**Worked example: mean nearest-neighbour distance, surface energy and work function of films with (11-20) faces**

Here we look at 6 films with (11-20) faces. Their mean nearest-neighbour distance, surface energy and work function were calculated with r2SCAN, using GPAW, and are collected in the table.

| crystal | crystal structure | film | mean nearest-neighbour distance (Å) | surface energy (J/m²) | work function (eV) |
|---|---|---|---|---|---|
| HfSe(11-20) | WC type | 8.7 Å | 2.67 | 1.58 | 3.543 |
| NbS(11-20) | WC type | 6.5 Å | 2.46 | 1.32 | 3.972 |
| NbP(11-20) | WC type | 6.6 Å | 2.47 | 2.43 | 4.040 |
| MoP(11-20) | WC type | 9.6 Å | 2.42 | 2.57 | 4.597 |
| MoB2(11-20) | P6/mmm | 7.5 Å | 1.94 | 2.32 | 5.258 |
| CuGeAsSe(11-20) | R3m | 5.9 Å | 2.38 | 0.57 | 5.312 |

In this set, no crystal has a work function above that of CuGeAsSe(11-20) (5.312 eV), and none has one below that of HfSe(11-20) (3.543 eV). If we order the crystals by work function, the mean nearest-neighbour distance mostly falls along the list. A case that runs against it is NbP(11-20), whose work function of 4.040 eV exceeds the 3.972 eV of NbS(11-20), while its mean nearest-neighbour distance of 2.47 Å is larger than the value for NbS(11-20), 2.46 Å. Look at MoB2(11-20) (work function 5.258 eV, mean nearest-neighbour distance 1.94 Å) and CuGeAsSe(11-20) (work function 5.312 eV, mean nearest-neighbour distance 2.38 Å): close in the one, clearly apart in the other.